Minimum direct gaps across crystals that contain magnesium

The numbers in this table are calculated, not measured: minimum direct gaps for 6 crystals that contain magnesium, from PBE+D2 runs in Quantum ESPRESSO. The structures used here were relaxed with PBE+D3(BJ) first. Mean atomic mass is worked out from the formula, not computed in the runs.

| crystal | structure | mean atomic mass (u) | minimum direct gap (eV) |
|---|---|---|---|
| MgSnO2 | P4mm | 43.8 | 1.9 |
| MgSn3O4 | Pmm2 | 55.6 | 1.8 |
| MgBr2 | CdI2 type | 61.4 | 4.4 |
| MgIn2Se4 | I-42d | 81.4 | 1.1 |
| MgIn2Se4 | spinel | 81.4 | 0.9 |
| MgIn2Se4 | R-3m | 81.4 | 0.4 |

The minimum direct gap of MgBr2 is largest in the table at 4.4 eV, while that of MgIn2Se4 (R-3m) is smallest at 0.4 eV. On the whole, crystals with a larger minimum direct gap have a lower mean atomic mass, though not every pair follows this.

MgBr2 and MgSnO2 don't fit this. The minimum direct gap of MgBr2 is larger (4.4 eV vs. 1.9 eV), but its mean atomic mass of 61.4 u is higher than the 43.8 u of MgSnO2. If we group the 3 crystals that contain indium on their own, their minimum direct gap averages 0.8 eV. The others average 2.7 eV.